We calculate the minimum direct gaps of 10 crystals of space group R3 that contain oxygen with HSEsol in VASP and collect the values in the table below. All structures were relaxed with PBEsol before these calculations. Unlike the other columns, the mean atomic mass follows directly from the formula.

| crystal | mean atomic mass (u) | minimum direct gap (eV) |
|---|---|---|
| NaLiTaNbO6 | 40 | 4.66 |
| ZnGeBi2O6 | 65 | 4.45 |
| ZnSnBi2O6 | 70 | 4.46 |
| SrCe2PbO6 | 67 | 3.63 |
| ZnSiBi2O6 | 61 | 4.26 |
| ScGa2InO6 | 40 | 4.59 |
| ZnPbBi2O6 | 79 | 2.96 |
| Al3GaO6 | 25 | 6.72 |
| Li2NbSbO6 | 32 | 4.75 |
| TiZnBi2O6 | 63 | 4.01 |

In most pairs of crystals, the one with the larger minimum direct gap has the lower mean atomic mass. Compare ZnSnBi2O6 with TiZnBi2O6: ZnSnBi2O6 has the larger minimum direct gap (4.46 eV versus 4.01 eV) but the higher mean atomic mass (70 u versus 63 u). The minimum direct gap peaks at 6.72 eV for Al3GaO6 and bottoms out at 2.96 eV for ZnPbBi2O6.